Comparing crystals of space group F-43m that contain oxygen by minimum direct gap and lattice parameter a

For 7 crystals of space group F-43m that contain oxygen we calculated the minimum direct gap and lattice parameter a with PBE+U in the unnamed plane-wave code, and the results are in the table below. The mean atomic mass is not a calculated result. It follows directly from the formula.

```
crystal  mean atomic mass (u)  minimum direct gap (eV)   a (Å)
ZrSiO4                   30.6                      4.9  8.2896
HfGeO4                   52.5                      4.5  8.5273
TiGeO4                   30.7                      4.4  8.2325
TiSiO4                   23.3                      4.3  7.9597
SiGeO4                   27.5                      4.0  7.7296
SnSiO4                   35.1                      2.8  8.1766
GeSnO4                   42.6                      1.8  8.4579
```

The lattice parameter a ranges from 7.7296 Å for SiGeO4 up to 8.5273 Å for HfGeO4. On the whole, the mean atomic mass and the lattice parameter a go up together: a higher mean atomic mass tends to come with a larger lattice parameter a.

The trend breaks for SnSiO4 and ZrSiO4. SnSiO4 has a mean atomic mass of 35.1 u and ZrSiO4 one of 30.6 u, yet the lattice parameter a is 8.1766 Å for SnSiO4 and 8.2896 Å for ZrSiO4, so smaller for SnSiO4. Looking at the 4 crystals that contain silicon, their lattice parameter a averages 8.0389 Å. The other crystals average 8.4059 Å.